The table below lists the change in volume per atom, distance to the site's neighbours and density of states near the Fermi level of 8 point defects in crystals that contain carbon, calculated with PBEsol in VASP 6.6.1.

```
crystal,crystal structure,defect,change in volume (%),mean distance to neighbours (Å),DOS within 0.4 eV of the Fermi level (states/eV per atom)
Nb3CN2,P-6m2,"Ta-doped, cell of 24 atoms",0.022,2.1973,0.388
MoSiC2,P6_3mc,25% P,11.283,2.2102,0.512
NbC,rock salt,"Mo-doped, cell of 32 atoms",-0.505,2.2114,0.369
TiTa2NbC4,Cmmm,25% B,2.249,2.2372,0.318
Si3Ge2C,P3m1,"P-doped, +2.25% biaxial strain in the (0001) plane, cell of 24 atoms",0.451,2.2479,0.142
GeSn3C2,P3m1,12.5% N,0.874,2.2662,0.245
Hf3Ta2C5,Immm,10% B,0.868,2.2888,0.236
Ti2GaC,P6_3/mmc,"Pb-doped, cell of 32 atoms",1.611,2.9719,0.358
```

There is a general tendency for the distance to the site's neighbours to fall as the density of states near the Fermi level rises, though not in every case. This does not hold for Pb-doped Ti2GaC and P-doped Si3Ge2C. Although Pb-doped Ti2GaC has a higher density of states near the Fermi level, 0.358 states/eV per atom against 0.142 states/eV per atom, its distance to the site's neighbours of 2.9719 Å is larger than the 2.2479 Å of P-doped Si3Ge2C. The lowest density of states near the Fermi level belongs to P-doped Si3Ge2C, at 0.142 states/eV per atom. The highest belongs to MoSiC2 with 25% P, at 0.512 states/eV per atom.